Formation energy, density, band gap and mean nearest-neighbour distance for a set of crystals that contain oxygen

Please find below the formation energy, density, band gap and mean nearest-neighbour distance of 9 crystals that contain oxygen, which I calculated with LAK in VASP.

```
crystal    structure  formation energy (eV/atom)  density (g/cm³)  band gap (eV)  mean nearest-neighbour distance (Å)
SiO2          rutile                      -2.843              4.2            6.7                               1.7606
TiO2        P4_2/nmc                      -3.265              4.4            3.0                               1.9044
BaSrW2O8         I-4                      -2.965              6.2            5.0                               1.9477
Na2WO4        spinel                      -2.444              5.2            5.6                               1.9610
MoPb2O5         C2/m                      -2.010              6.9            3.1                               1.9833
TaPbSbO6       F-43m                      -2.210              8.1            3.6                               2.0707
KScSn2O6        Pmm2                      -2.321              5.0            2.5                               2.0801
Sr2FeSnO6      Fm-3m                      -2.402              5.9            0.0                               2.1268
SrCa2PbO      P4/mmm                      -1.634              5.1            0.0                               2.7024
```

Averaged over the 3 crystals that contain strontium, the band gap is 1.7 eV. For the remaining crystals it is 4.1 eV. Crystals with a larger mean nearest-neighbour distance tend, on the whole, to have a smaller band gap. This does not hold for Na2WO4 and TiO2. The mean nearest-neighbour distance of Na2WO4 is larger, at 1.9610 Å against 1.9044 Å, but its band gap is larger, at 5.6 eV against 3.0 eV.